Calculations with HSE03 in VASP 6.6.1 supply the electron affinity, band gap and ionisation energy of the 9 films with (110) faces gathered in the following table. The structures used here had been relaxed beforehand with PBEsol.

| crystal | crystal structure | film | electron affinity (eV) | band gap (eV) | ionisation energy (eV) |
|---|---|---|---|---|---|
| ZrHfO4(110) | I4_1/a | 3.6 Å | 1.98 | 5.0 | 7.0 |
| LiH(110) | rock salt | 12.6 Å | 1.10 | 3.7 | 4.8 |
| AlCuSe2(110) | I-42d | 3.9 Å | 3.13 | 3.3 | 6.4 |
| CoSbO4(110) | Imma | 8.4 Å | 4.66 | 2.7 | 7.4 |
| PbTe(110) | rock salt | 9.1 Å | 3.75 | 1.2 | 4.9 |
| Sn2SeS(110) | – | 8 Å, S at the surface | 3.70 | 1.0 | 4.7 |
| SnSe(110) | rock salt | 12.6 Å | 3.94 | 0.6 | 4.5 |
| Pb2TeS(110) | P4/mmm | 9.4 Å | 3.89 | 0.5 | 4.4 |
| ZnSiAs2(110) | I-42d | 5.9 Å | 5.09 | 0.4 | 5.5 |

As a rule, the band gap tends to be smaller where the electron affinity is larger. An exception appears with CoSbO4(110) and Sn2SeS(110). Although CoSbO4(110) has the larger electron affinity (4.66 eV against 3.70 eV), its band gap of 2.7 eV is larger than the 1.0 eV of Sn2SeS(110). The band gap ranges from 0.4 eV for ZnSiAs2(110) to 5.0 eV for ZrHfO4(110).